Listed here are 12 films with (001) faces with their mean nearest-neighbour distance, ionisation energy, minimum direct gap and surface energy. The values were calculated with r2SCAN, using VASP.

| crystal | crystal structure | film | mean nearest-neighbour distance (Å) | ionisation energy (eV) | minimum direct gap (eV) | surface energy (J/m²) |
|---|---|---|---|---|---|---|
| GeO2(001) | P4_12_12 | 7.2 Å | 1.7096 | 8.3 | 2.788 | 1.69 |
| HfSnO4(001) | P2_1/m | 13.6 Å | 2.0527 | 6.9 | 2.775 | 1.36 |
| MgSiO3(001) | C2/c | 4.9 Å | 1.6896 | 6.0 | 4.098 | 1.22 |
| MgO(001) | rock salt | 4.2 Å | 2.0982 | 5.5 | 4.011 | 1.10 |
| Sc2AlN3(001) | I4/mmm | 6.5 Å | 2.0468 | 3.0 | 1.172 | 1.09 |
| NbAlO4(001) | C2/m | 12.3 Å | 1.8586 | 7.2 | 3.793 | 0.89 |
| HfTiO4(001) | C2/m | 12.9 Å | 1.8979 | 7.0 | 3.702 | 0.68 |
| InAs(001) | Pa-3 | 11.3 Å | 2.6004 | 5.0 | 0.610 | 0.46 |
| BaGeO3(001) | P2_12_12_1 | 12.8 Å | 1.9238 | 5.4 | 4.176 | 0.42 |
| BaSe(001) | rock salt | 13.3 Å | 3.2658 | 4.4 | 2.359 | 0.34 |
| PbS(001) | rock salt | 14.8 Å | 2.8364 | 4.4 | 1.090 | 0.25 |
| NaReO4(001) | I4_1/a | 8.7 Å | 1.8629 | 8.4 | 3.872 | 0.24 |

The ionisation energy ranges from 3.0 eV for Sc2AlN3(001) to 8.4 eV for NaReO4(001). There is a general tendency for the ionisation energy to be lower in crystals with a larger mean nearest-neighbour distance. The tendency does not hold for InAs(001) and Sc2AlN3(001). With a mean nearest-neighbour distance of 2.6004 Å, InAs(001) exceeds Sc2AlN3(001) (2.0468 Å), while its ionisation energy of 5.0 eV is higher than the 3.0 eV of Sc2AlN3(001).